## Calculated mean nearest-neighbour distance, ionisation energy and electron affinity for a set of single layers

For 9 single layers, the mean nearest-neighbour distance, ionisation energy and electron affinity listed in the table are results of calculations carried out with Quantum ESPRESSO at the WC level.

```json
[
  {"crystal": "GaTe", "mean nearest-neighbour distance (Å)": 2.5471, "ionisation energy (eV)": 5.36, "electron affinity (eV)": 3.84},
  {"crystal": "Bi2Te3", "mean nearest-neighbour distance (Å)": 3.0810, "ionisation energy (eV)": 5.43, "electron affinity (eV)": 4.48},
  {"crystal": "GeO", "mean nearest-neighbour distance (Å)": 2.0752, "ionisation energy (eV)": 5.55, "electron affinity (eV)": 3.45},
  {"crystal": "ZrSeS", "mean nearest-neighbour distance (Å)": 2.5919, "ionisation energy (eV)": 5.63, "electron affinity (eV)": 5.26},
  {"crystal": "Bi2Se3", "mean nearest-neighbour distance (Å)": 2.8857, "ionisation energy (eV)": 5.99, "electron affinity (eV)": 5.15},
  {"crystal": "Bi2S3", "mean nearest-neighbour distance (Å)": 2.7711, "ionisation energy (eV)": 6.39, "electron affinity (eV)": 5.39},
  {"crystal": "TiPbI3Cl3", "mean nearest-neighbour distance (Å)": 2.5763, "ionisation energy (eV)": 6.41, "electron affinity (eV)": 5.06},
  {"crystal": "InBr3", "mean nearest-neighbour distance (Å)": 2.6941, "ionisation energy (eV)": 7.27, "electron affinity (eV)": 4.28},
  {"crystal": "ZnCl2", "mean nearest-neighbour distance (Å)": 2.4517, "ionisation energy (eV)": 7.75, "electron affinity (eV)": 3.15}
]
```

GeO has the smallest mean nearest-neighbour distance in the table, 2.0752 Å, whereas that of Bi2Te3, 3.0810 Å, is the largest. In most of these crystals a larger mean nearest-neighbour distance is matched by a larger electron affinity, although this holds as a tendency rather than a rule.

One departure from the trend concerns Bi2Te3 and ZrSeS. Although the mean nearest-neighbour distance of Bi2Te3 is larger, at 3.0810 Å compared with 2.5919 Å, its electron affinity is smaller, 4.48 eV against 5.26 eV. The comparison of InBr3 with TiPbI3Cl3 also breaks the pattern: with 2.6941 Å against 2.5763 Å, InBr3 has the larger mean nearest-neighbour distance of the two, while its electron affinity (4.28 eV) is smaller than that of TiPbI3Cl3 (5.06 eV).